**Calculated distance to the site's neighbours and change in volume per atom for point defects in crystals that contain arsenic**

Here are 12 point defects in crystals that contain arsenic with their distance to the site's neighbours and change in volume per atom. These values come from SevenNet-0+D3(BJ) calculations run in SevenNet.

```
crystal,crystal structure,defect,mean distance to neighbours (Å),change in volume (%)
Ga5InAsP5,P3m1,20% Ti,2.416,0.664
TiAsCl,P3m1,"11.1% S, −1% biaxial strain in the (0001) plane",2.417,0.674
Ga2InAs2P,P3m1,5.56% S,2.515,-0.684
AlGa2AsP2,P3m1,"In-doped, cell of 24 atoms",2.530,1.909
Al3AsP2,Cm,12.5% S,2.372,-0.851
In6SbAs5,P3m1,"S-doped, cell of 36 atoms",2.628,-0.207
GaIn2AsP2,Cc,25% Sn,2.577,0.130
Sr3As2O8,R-3m,"Sn-doped, cell of 26 atoms",1.939,3.746
In3SbAs2,I-4m2,"Se-doped, cell of 30 atoms",2.744,-0.791
CaMg2As2,P-3m1,"Se-doped, cell of 30 atoms",2.856,-0.426
AlAs,zinc blende,"Be-doped, cell of 32 atoms",2.307,-1.412
Al2AsP,R3m,"S-doped, +1.2% biaxial strain in the (0001) plane, cell of 28 atoms",2.379,-1.044
```

The largest change in volume per atom in the table belongs to Sn-doped Sr3As2O8 (3.746 %). The smallest belongs to Be-doped AlAs (-1.412 %). Sorting by distance to the site's neighbours doesn't put the change in volume per atom values in any recognisable order for this table. Ga2InAs2P with 5.56% S and In-doped AlGa2AsP2 have nearly the same distance to the site's neighbours (2.515 Å and 2.530 Å), but their change in volume per atom differs clearly: -0.684 % against 1.909 %.